The table lists the band gap and minimum optical phonon frequency of 8 crystals of space group R-3m, as calculated with LDA in VASP 6.6.1.

```
crystal,band gap (eV),min. optical phonon at Γ (cm⁻¹)
SnPbSe2,0.00,48
NaAs3,0.00,-90
Hg2SeS,0.00,-67
ScBN2,0.00,-519
SiSn,0.31,51
GeBi2Te4,0.34,33
InAgO2,0.37,88
NaInO2,2.14,157
```

In general, the band gap is larger where the minimum optical phonon frequency is higher. Not all crystals follow this pattern. For SnPbSe2, the minimum optical phonon frequency is 48 cm⁻¹ and thus higher than the 33 cm⁻¹ of GeBi2Te4, while the band gap of SnPbSe2 (0.00 eV) is smaller than that of GeBi2Te4 (0.34 eV). A negative value in the table below is to be read as an imaginary phonon frequency. Any such value shows that the structure, as given, is not stable.